**Static permittivity, refractive index, band gap and formation energy across crystals of space group P-31m**

Below are 8 crystals of space group P-31m. The static permittivity, refractive index, band gap and formation energy in the table come from r2SCAN calculations run in the unnamed plane-wave code.

```
crystal	static relative permittivity	long-wavelength refractive index	band gap (eV)	formation energy (eV/atom)
MgSn2Br6	22.72	2.204	2.1	-1.164
MgPb2Br6	16.54	2.097	2.7	-1.337
SrBi2O6	10.84	2.013	1.8	-1.493
SrAs2O6	9.60	1.807	4.4	-1.936
CaSb2O6	8.92	1.833	3.7	-2.069
SrSb2O6	8.70	1.800	3.7	-2.081
ThSn2O6	14.52	1.982	4.0	-2.571
ThZr2O6	25.18	2.083	4.7	-3.770
```

SrBi2O6 sits at the low end with a band gap of 1.8 eV, and ThZr2O6 at the high end with 4.7 eV. There is a tendency for the formation energy to be lower where the band gap is larger. An exception to this is SrAs2O6 compared with SrSb2O6. Its band gap is larger (4.4 eV against 3.7 eV), and still its formation energy (-1.936 eV/atom) is higher than that of SrSb2O6 (-2.081 eV/atom).